Below are 11 crystals of space group Pmc2_1 that contain oxygen with their mean nearest-neighbour distance, band gap and formation energy. All values are calculated: r2SCAN, run in the unnamed plane-wave code.

```
crystal   mean nearest-neighbour distance (Å)  band gap (eV)  formation energy (eV/atom)
InAuSnO4                                 2.07           0.00                      -1.269
InAgSnO4                                 2.09           0.43                      -1.434
InCuSnO4                                 2.02           0.00                      -1.451
AlCdNO                                   1.92           1.16                      -1.481
ZnCdSnO4                                 2.06           1.43                      -1.576
ZnAlNO                                   1.86           2.48                      -1.694
WSnO5                                    1.84           1.79                      -1.806
CaAlNO                                   1.94           2.29                      -2.220
HfMoO5                                   1.83           0.93                      -2.557
HfWO5                                    1.84           1.26                      -2.653
TaNbO5                                   1.85           3.24                      -2.884
```

The band gap and the formation energy tend to move in opposite directions here. Compare ZnAlNO and HfWO5. The band gap of ZnAlNO is larger (2.48 eV against 1.26 eV), but its formation energy, -1.694 eV/atom, is higher than that of HfWO5, -2.653 eV/atom.